Here are 18 point defects in crystals that contain carbon, with their change in volume per atom and distance to the site's neighbours as calculated with PBEsol using Quantum ESPRESSO.

| crystal | crystal structure | defect | change in volume (%) | mean distance to neighbours (Å) |
|---|---|---|---|---|
| HfC | rock salt | 25% Nb | -2.806 | 2.283 |
| Zr3Ta2C5 | R-3m | 20% N | -1.399 | 2.300 |
| SrFeCO2 | P4/mmm | 25% N | -1.311 | 1.827 |
| ZrHfSeC | R3m | 14.3% P, −2.4% biaxial strain in the (0001) plane | -0.839 | 2.696 |
| Ti4AlInC2 | P-6m2 | N-doped, cell of 32 atoms | -0.677 | 2.080 |
| TaNbCN | Pm | 25% O | -0.606 | 2.256 |
| ZrWC2 | P-6m2 | 25% Hf | -0.335 | 2.343 |
| TaC | rock salt | N-doped, cell of 32 atoms | -0.187 | 2.276 |
| GaMo2C | P6_3/mmc | 25% B, −0.75% biaxial strain in the (0001) plane | 0.173 | 2.138 |
| YHfC4 | Pmmm | 16.7% Ca | 0.334 | 2.788 |
| Hf2NbCN2 | Pmm2 | 25% O | 0.622 | 2.318 |
| Ta3AlC2 | P6_3/mmc | 5.56% Zr | 0.912 | 2.243 |
| Hf2Mo2CN | Cmmm | B-doped, cell of 24 atoms | 1.381 | 2.221 |
| AlGaCO | P3m1 | Si-doped, cell of 36 atoms | 1.784 | 2.336 |
| Ti2Si3C5 | R3m | 25% In | 2.257 | 2.174 |
| Zr4C3N | R-3m | P-doped, cell of 32 atoms | 2.413 | 2.450 |
| Ti5C2N3 | I4/mmm | 10% Hf | 2.790 | 2.163 |
| HfMoC | P31m | Si-doped, cell of 27 atoms | 3.548 | 2.614 |

Set side by side, the distances to the site's neighbours and changes in volume per atom in the table do not follow each other in any obvious way. The 3 crystals that contain molybdenum have a mean change in volume per atom of 1.701 %, the others one of 0.197 %. Si-doped HfMoC tops the list for change in volume per atom with 3.548 %, while HfC with 25% Nb comes last with -2.806 %.